Crystals of four elements: Young's modulus, effective electron mass and electronic permittivity

Calculated with PBEsol in the unnamed code: Young's modulus, effective electron mass and electronic permittivity for 12 crystals of four elements.

| crystal | structure | Young's modulus (GPa) | electron mass (mₑ) | electronic relative permittivity |
|---|---|---|---|---|
| Sc3GaInN5 | R3m | 282.7 | 0.52 | 9.41 |
| Sr2ScNbO6 | Fm-3m | 243.2 | 0.57 | 4.96 |
| Sc2SiGeO7 | Cm | 155.2 | 2.21 | 3.73 |
| YScV2O8 | I-4 | 150.0 | 2.05 | 5.60 |
| Mg3ZnC4N8 | R-3m | 75.8 | 0.64 | 3.80 |
| ZnBeCdTe3 | Cc | 60.7 | 0.12 | 8.53 |
| GaAgSiSe4 | I-4 | 45.7 | 0.18 | 7.86 |
| Li4AgBr2Cl3 | Immm | 43.0 | 0.48 | 3.67 |
| SiGe2SnO8 | C2 | 39.9 | 0.53 | 2.97 |
| NaLi5CdBr8 | Immm | 35.4 | 0.36 | 3.60 |
| CsRbSnCl6 | F-43m | 16.2 | 0.52 | 2.97 |
| CsAg2BrCl2 | P2_1/m | 11.9 | 0.45 | 3.53 |

Young's modulus spans from 11.9 GPa for CsAg2BrCl2 to 282.7 GPa for Sc3GaInN5. A higher electronic permittivity generally goes with a higher Young's modulus here, though not in every case.

One exception: the electronic permittivity of GaAgSiSe4 is higher than that of Sc2SiGeO7, 7.86 against 3.73, yet its Young's modulus, 45.7 GPa, is lower than 155.2 GPa. ZnBeCdTe3 is another exception: its electronic permittivity is higher than that of Sr2ScNbO6 (8.53 against 4.96), yet its Young's modulus is lower (60.7 GPa against 243.2 GPa). The 4 crystals that contain scandium have a mean Young's modulus of 207.8 GPa, the rest 41.1 GPa. Sc2SiGeO7 and Li4AgBr2Cl3 have nearly equal electronic permittivity (3.73, 3.67) but clearly different Young's modulus (155.2 GPa, 43.0 GPa).